# Computed effective hole mass and lattice parameter a for crystals of space group P6_3mc

For 11 crystals of space group P6_3mc, the effective hole mass and lattice parameter a come from calculations with r2SCAN+D3(BJ) in the unnamed plane-wave code. The table collects them.

| crystal | hole mass (mₑ) | a (Å) |
|---|---|---|
| Ga2TeSe | 0.29 | 3.9206 |
| In2SeS | 0.30 | 3.9462 |
| GaInS2 | 0.41 | 3.7134 |
| NbBiC2 | 0.44 | 3.4629 |
| BiTeF | 0.45 | 4.1580 |
| TaBiC2 | 0.47 | 3.4560 |
| GaS | 0.48 | 3.5786 |
| CuSeCN | 0.57 | 3.9777 |
| SiC | 0.60 | 3.0677 |
| ZrSiC2 | 0.70 | 3.2936 |
| BiTeCl | 0.82 | 4.2620 |

The largest effective hole mass belongs to BiTeCl, at 0.82 mₑ. The smallest belongs to Ga2TeSe, at 0.29 mₑ. The data give no clear trend between the lattice parameter a and the effective hole mass. The mean effective hole mass is 0.39 mₑ for the 3 crystals that contain selenium, and 0.55 mₑ for the others.